Calculated mean nearest-neighbour distance and surface energy of films with (100) faces that contain oxygen

I calculated the mean nearest-neighbour distance and surface energy of 6 films with (100) faces that contain oxygen with SevenNet-0, running SevenNet, and set out the values in the table below.

| crystal | crystal structure | film | mean nearest-neighbour distance (Å) | surface energy (J/m²) |
|---|---|---|---|---|
| RuO2(100) | rutile | 8.9 Å | 1.93 | 1.40 |
| Sr4As2O(100) | I4/mmm | 7.2 Å | 2.76 | 0.50 |
| PtIrO4(100) | P-42_1m | 6.9 Å | 1.96 | 0.93 |
| LaNbSi2O8(100) | I-4m2 | 6.9 Å | 1.73 | 0.38 |
| ZrSiO4(100) | I-4m2 | 5.6 Å | 1.78 | 0.42 |
| NbGaO4(100) | I-4m2 | 3.8 Å | 1.90 | 0.45 |

The surface energy ranges from 0.38 J/m² for LaNbSi2O8(100) to 1.40 J/m² for RuO2(100). A higher surface energy goes, in most cases, with a larger mean nearest-neighbour distance. I note an exception in RuO2(100) and Sr4As2O(100). Although RuO2(100) has a higher surface energy (1.40 J/m²) than Sr4As2O(100) (0.50 J/m²), its mean nearest-neighbour distance of 1.93 Å is smaller than the 2.76 Å found for Sr4As2O(100).